Band gap and density of crystals of space group Fmm2 that contain arsenic

For 18 crystals of space group Fmm2 that contain arsenic, the band gap and density were calculated at the PBE level using VASP. The results are collected in the following table.

```
crystal         band gap (eV)  density (g/cm³)
TaMo3As4                  0.0             9.56
Ga4In4Sb5AsP2             0.0             5.18
Ni8BiSbAs6                0.0             8.30
Li2Hg2Sn2Sb3As            0.0             6.18
Cu3AsP2Cl2                0.0             4.00
Al3SbAs2P2                0.0             3.55
Li2Ag2Sn2Sb3As            0.0             5.54
Li2In2Sn2Sb3As            0.0             5.12
Al2In2Sb3As               0.2             4.80
Al2Ga2Sb3As               0.3             4.63
Al2In2SbAs3               0.3             4.68
AlIn3As2P2                0.5             4.60
Al3GaSb2As2               0.5             4.21
Al8Bi2Sb3As3              0.5             4.50
Na3VAs2Cl2                0.5             2.38
AlGa3As2P2                1.1             4.18
Al3InAs2P2                1.3             3.61
Al2Ga2AsP3                1.5             3.49
```

Of all entries, TaMo3As4 has the highest density (9.56 g/cm³) and Na3VAs2Cl2 the lowest (2.38 g/cm³). As a rule, though not without exception, a crystal with a larger band gap has a lower density. Compare Al2Ga2Sb3As and Al3SbAs2P2: the band gap is 0.3 eV for Al2Ga2Sb3As and 0.0 eV for Al3SbAs2P2, so Al2Ga2Sb3As has the larger band gap. Its density, however, is higher: 4.63 g/cm³ against 3.55 g/cm³. For the 10 entries that contain aluminium, the density averages 4.22 g/cm³. For all other entries it averages 5.78 g/cm³.